Using r2SCAN in the unnamed code, we computed the volume per atom, band gap and formation energy of 17 crystals that contain lead. The table summarizes what came out. Unlike the other columns, the mean atomic mass needs no calculation, since the formula alone determines it.

```
crystal               structure  volume per atom (Å³)  band gap (eV)  formation energy (eV/atom)  mean atomic mass (u)
SiGe2Pb3                   P3m1                31.274            0.0                      0.2873                   132
Si5Ge6Pb                   P3m1                22.782            0.0                      0.1241                    65
Sn3Pb                     I-42d                28.964            0.0                      0.1168                   141
SnPb3                     I-42d                31.236            0.0                      0.0858                   185
BaPb5                    P6/mmm                33.349            0.0                     -0.3353                   196
BaPb3                      R-3m                34.204            0.0                     -0.5053                   190
Pb6Te3SeS2                 Pmmm                31.505            0.3                     -0.5275                   147
TiPbS3         cubic perovskite                21.563            0.0                     -0.9627                    70
Pb4TeSO10                    Cm                16.806            2.1                     -1.3190                    72
Pb2SO5                     C2/m                15.722            3.6                     -1.5342                    66
SrPbO3                   I4/mcm                14.770            0.4                     -1.8994                    69
SiPbO3         cubic perovskite                10.214            2.2                     -1.9614                    57
ZrSnPb2O6                  Pmm2                14.208            3.2                     -2.1515                    72
Ti2SnPbO6                  I4mm                13.353            1.4                     -2.5120                    52
La2ZrPbO6                   R32                17.488            2.1                     -2.8682                    67
Sc2ZrPbO6                   R32                12.828            2.8                     -3.0717                    48
Ba2CaTi4PbO12              Fmm2                12.530            2.7                     -3.1797                    45
```

In most rows, a larger band gap is paired with a lower formation energy. Treat this as a tendency, not a rule. A counterexample: Pb2SO5 (band gap 3.6 eV, formation energy -1.5342 eV/atom) and La2ZrPbO6 (band gap 2.1 eV, formation energy -2.8682 eV/atom). The band gap of Pb2SO5 is larger, yet its formation energy is higher. Splitting the table by whether the crystals contain oxygen gives a mean formation energy of -2.2775 eV/atom for those 9 crystals and -0.2146 eV/atom for the rest. The highest formation energy in the table belongs to SiGe2Pb3, and the lowest formation energy belongs to Ba2CaTi4PbO12.